# Calculated longitudinal speed of sound and volume per atom of crystals of three elements

For 19 crystals of three elements, we collect here the longitudinal speed of sound and volume per atom as obtained from MACE-MPA-0 calculations carried out in MACE 0.3.16.

```
crystal           structure  longitudinal speed of sound (km/s)  volume per atom (Å³)
Ga12CoIr3              Amm2                                 4.5                  17.4
ZrSiO4                I-4m2                                 7.9                  11.8
Ta12GaGe3              Fm-3                                 4.3                  16.6
VFeB                  P-62m                                 7.5                   9.2
CaLi2Si               Pm-3m                                 5.7                  20.2
MgGa2O4              spinel                                 7.1                  10.8
Cd2Sb2O7              Fd-3m                                 6.1                  12.9
NaCu3O2                R-3m                                 4.1                  14.8
ZrTa2Si6               C222                                 7.1                  15.0
MnFe2Ni                P2/m                                 5.3                  11.4
GaInBi2                P3m1                                 2.7                  35.9
MgGa2O4                 R3m                                 7.1                  10.6
Y3InO6                   R3                                 6.3                  14.6
SnPb3O6                 R-3                                 4.1                  15.1
Ni3RuSi4                 Pm                                 6.6                  12.6
YAlO3      cubic perovskite                                 8.2                  10.2
Co10Ag3Pd                Pm                                 5.2                  13.0
Al3CoNi                Imm2                                 6.3                  13.2
Zr2CrN3              I4/mmm                                 7.5                  11.4
```

On the whole, the longitudinal speed of sound is lower where the volume per atom is larger, although the trend is not strict. An example of an exception is provided by ZrTa2Si6 and MnFe2Ni. The volume per atom is larger for ZrTa2Si6 (15.0 Å³) than for MnFe2Ni (11.4 Å³), but the longitudinal speed of sound is higher for ZrTa2Si6, at 7.1 km/s against 5.3 km/s. The comparison of CaLi2Si with NaCu3O2 gives a further case of this kind. With a volume per atom of 20.2 Å³, CaLi2Si lies above NaCu3O2 at 14.8 Å³, and still its longitudinal speed of sound (5.7 km/s) is higher than that of NaCu3O2 (4.1 km/s).